Table of calculated distance to the site's neighbours and change in volume per atom for point defects in crystals that contain cobalt

We calculated the distance to the site's neighbours and change in volume per atom of 9 point defects in crystals that contain cobalt using SevenNet-l3i5 as implemented in SevenNet 0.13.0, and the results are collected in the following table.

| crystal | crystal structure | defect | mean distance to neighbours (Å) | change in volume (%) |
|---|---|---|---|---|
| Fe2Co3Ni3 | P4mm | 12.5% Ru | 2.5307 | 0.821 |
| MnGaCo2 | Heusler | Fe-doped, cell of 32 atoms | 2.5008 | 0.296 |
| Co | fcc | 6.25% Ni | 2.4806 | -0.910 |
| CoRh | WC type | 8.33% Ni, +2% biaxial strain in the (0001) plane | 2.6211 | 0.151 |
| Zr6Co4Si5Ge | Cm | 16.7% V | 2.9983 | -3.041 |
| CoCuPt2 | Pmmm | 6.25% Pd | 2.6755 | -0.028 |
| AlCo4CuSe8 | F-43m | 12.5% As | 2.3878 | 0.101 |
| CoRu | P3m1 | 6.25% Fe | 2.6187 | 0.012 |
| Mn2GaTlCo4 | R-3m | Fe-doped, cell of 32 atoms | 2.7274 | 0.170 |

Comparing the change in volume per atom with the distance to the site's neighbours, we find no clear trend in this table. The distance to the site's neighbours ranges from 2.3878 Å for AlCo4CuSe8 with 12.5% As to 2.9983 Å for Zr6Co4Si5Ge with 16.7% V.